### Calculated mean nearest-neighbour distance and Poisson's ratio of crystals that contain oxygen

Here I collect 12 crystals that contain oxygen together with their mean nearest-neighbour distance and Poisson's ratio. All values come from my own SG4 calculations in VASP.

```
crystal            structure  mean nearest-neighbour distance (Å)  Poisson's ratio
BaZrO3      cubic perovskite                               2.2639             0.25
InO                   I4/mmm                               2.1969             0.39
Ba2ZrTiO6              Fm-3m                               2.1697             0.24
BaGeO3      cubic perovskite                               2.1144             0.21
SnO2                  rutile                               2.0674             0.30
SnO2                I4_1/amd                               2.0656             0.35
SnO2                    Pbca                               2.0539             0.31
AlIn3O4                 Amm2                               2.0121             0.39
AlInO2                  I4mm                               1.9814             0.36
Mg2AlGa3O8              R-3m                               1.9517             0.30
Mg2Al3GaO8              R-3m                               1.9315             0.29
ReO3               ReO3 type                               1.8837             0.28
```

The mean Poisson's ratio is 0.38 for the 3 crystals that contain indium and 0.28 for all others. Here Poisson's ratio and mean nearest-neighbour distance do not follow each other in any obvious way.